For 13 films with (001) faces, the mean nearest-neighbour distance and density of states near the Fermi level were calculated with PBE, using GPAW, and the results are collected in the following table.

| crystal | crystal structure | film | mean nearest-neighbour distance (Å) | DOS within 0.2 eV of the Fermi level (states/eV per atom) |
|---|---|---|---|---|
| ScP(001) | rock salt | 8.0 Å | 2.612 | 0.110 |
| PdSe2(001) | Pa-3 | 6.3 Å | 2.489 | 0.247 |
| PdSi(001) | P2_13 | 4.9 Å | 2.494 | 0.291 |
| Al2CuAgAu(001) | – | 9 Å, Au at the surface | 2.571 | 0.324 |
| MgZn(001) | C2/m | 18.4 Å | 2.782 | 0.359 |
| Zr2TiN3(001) | I4/mmm | 13.5 Å | 2.173 | 0.373 |
| MnCu5(001) | P2/m | 19.0 Å | 2.574 | 0.450 |
| AlGa2As3(001) | – | 8 Å, Ga at the surface | 2.639 | 0.453 |
| Al(001) | fcc | 4.0 Å | 2.858 | 0.544 |
| Ga2Co(001) | P4/mmm | 17.1 Å | 2.506 | 0.557 |
| Ta4Nb2V3C9(001) | – | 14 Å, Nb at the surface | 2.134 | 0.581 |
| NbV2Si6(001) | C222 | 12.9 Å | 2.504 | 0.660 |
| NbW(001) | P2_1/m | 21.2 Å | 2.735 | 0.769 |

When the density of states near the Fermi level is compared with the mean nearest-neighbour distance, no consistent pattern is found for these crystals. The density of states near the Fermi level ranges from 0.110 states/eV per atom for ScP(001) to 0.769 states/eV per atom for NbW(001). If the crystals that contain niobium are taken separately, 3 in number, their mean density of states near the Fermi level is found to be 0.670 states/eV per atom, compared with 0.371 states/eV per atom for the remainder.